Computed volume per atom and band gap of selected crystals of space group R3

This entry collects calculated values of the volume per atom and band gap for 14 crystals of space group R3. All calculations were carried out in Quantum ESPRESSO at the LDA level.

```
crystal        volume per atom (Å³)  band gap (eV)
Li2NbOsO6                      10.0          0.000
Li2NbOsS6                      16.7          0.000
Li7TaS6                        16.1          1.185
Li7TaSe6                       18.6          0.711
Fe6RuOsC8                       8.6          0.193
Sc3GaO6                        10.8          4.332
Sc2TiGeO6                      11.3          1.667
Fe3OsC4                         8.6          0.165
Li2NbOsSe6                     19.1          0.000
Ru4Si3Ge                       13.0          0.188
Sc2GaInO6                      11.0          3.437
Fe3RuC4                         8.6          0.228
AlGa2InO6                       9.8          2.867
Sr3Ga3Si2GeH3                  17.6          0.240
```

Comparing the band gap with the volume per atom across the table reveals no evident trend. The volume per atom increases monotonically through the series Li2NbOsO6 10.0 Å³, Li2NbOsS6 16.7 Å³, Li2NbOsSe6 19.1 Å³, in which one element descends its group.

Whether each of these crystals can actually be synthesized is not shown by such calculations. Some are known only as hypothetical structures.